# Table of Drude plasma energy, density and lattice parameter a for crystals of space group R3m that contain nitrogen

Using VASP 6.6.1 at the PBE level, we calculated the Drude plasma energy, density and lattice parameter a of 9 crystals of space group R3m that contain nitrogen. The results are tabulated below. The mean atomic mass is derived from the formula alone and is included for reference.

| crystal | mean atomic mass (u) | Drude plasma energy (eV) | density (g/cm³) | a (Å) |
|---|---|---|---|---|
| WMoN | 98 | 4.51 | 13.342 | 2.899 |
| TaMoN | 97 | 4.61 | 12.545 | 2.964 |
| In2SbN | 91 | 3.65 | 6.106 | 3.971 |
| In2AsN | 80 | 2.00 | 5.945 | 3.938 |
| HfNbCN | 74 | 6.32 | 10.679 | 3.191 |
| AlInSbN | 69 | 2.94 | 5.174 | 3.938 |
| VWCN | 65 | 5.10 | 10.910 | 3.038 |
| TiMoN | 53 | 4.17 | 7.098 | 2.990 |
| ZrNbCN | 53 | 6.15 | 7.408 | 3.212 |

On the whole, the Drude plasma energy tends to rise with the density. The tendency does not hold for WMoN and HfNbCN. The density is 13.342 g/cm³ for WMoN and 10.679 g/cm³ for HfNbCN, while the Drude plasma energy is 4.51 eV and 6.32 eV respectively, so the Drude plasma energy of WMoN is lower. A second departure from the trend is found for TaMoN and ZrNbCN. Although the density of TaMoN is higher (12.545 g/cm³ compared with 7.408 g/cm³), its Drude plasma energy is lower, at 4.61 eV against 6.15 eV for ZrNbCN. HfNbCN tops the table for Drude plasma energy with 6.32 eV, while In2AsN comes last with 2.00 eV. The calculations cannot confirm that all of these crystals can be made. Some have so far been described only on paper.